## Table of calculated Poisson's ratio, formation energy, Young's modulus and bulk modulus for crystals that contain fluorine

Calculations with SevenNet 0.13.0 at the SevenNet-0+D3(BJ) level yielded the Poisson's ratio, formation energy, Young's modulus and bulk modulus reported below for 9 crystals that contain fluorine.

```
crystal    structure  Poisson's ratio  formation energy (eV/atom)  Young's modulus (GPa)  bulk modulus (GPa)
Cd2HgF6         C2/m           0.4142                      -1.921                   43.7               84.85
RbBF4           Cmcm           0.3762                      -3.009                   11.5               15.46
SbI3F8           P-1           0.3362                      -1.663                    8.3                8.45
SbI3Cl2F6        P-1           0.3310                      -1.384                    8.7                8.58
K2PdF6         Fm-3m           0.3261                      -2.098                   27.2               26.07
PH2C8SF3         P-1           0.3226                      -0.270                   18.3               17.18
Sc2Br3F3          R3           0.3179                      -2.862                   25.5               23.35
NaLi7F8        Fm-3m           0.2313                      -2.955                   97.8               60.65
MgB2F8         P-3m1           0.2054                      -3.029                   48.0               27.16
```

The Young's modulus and the bulk modulus tend to increase together, so that crystals whose Young's modulus is higher mostly show a higher bulk modulus. For NaLi7F8 and Cd2HgF6 the tendency does not hold. With 97.8 GPa, the Young's modulus of NaLi7F8 is higher than the 43.7 GPa of Cd2HgF6, yet its bulk modulus, 60.65 GPa, is lower than 84.85 GPa. The bulk modulus ranges from 8.45 GPa for SbI3F8 to 84.85 GPa for Cd2HgF6.